The table lists the density, formation energy and volume per atom of 8 crystals that contain cadmium, calculated with PET-MAD-S 1.6+D3(BJ) in UPET.

| crystal | density (g/cm³) | formation energy (eV/atom) | volume per atom (Å³) |
|---|---|---|---|
| MgZnCd2F8 (Immm) | 4.938 | -2.84 | 13.1 |
| Cs3CdPb2F9 (P-3m1) | 5.904 | -2.75 | 20.6 |
| CdCl2 (fluorite) | 4.463 | -1.21 | 22.7 |
| GaCd2AuS4 (I-42m) | 5.630 | -0.68 | 22.9 |
| Mg2Cd2SeS3 (Pmm2) | 3.810 | -1.24 | 24.4 |
| CdCl2 (P-4m2) | 3.647 | -1.31 | 27.8 |
| ZnCdTe2 (I-42d) | 5.787 | -0.55 | 31.1 |
| ZnCd3Te4 (P-43m) | 5.787 | -0.54 | 32.8 |

Among the listed crystals, formation energy is highest for ZnCd3Te4 (-0.54 eV/atom) and lowest for MgZnCd2F8 (-2.84 eV/atom). Crystals with a higher formation energy tend to have a larger volume per atom. For CdCl2 (fluorite) and CdCl2 (P-4m2) the trend does not hold: CdCl2 (fluorite) has the higher formation energy (-1.21 eV/atom, -1.31 eV/atom for CdCl2 (P-4m2)), and its volume per atom of 22.7 Å³ is smaller than the 27.8 Å³ of CdCl2 (P-4m2).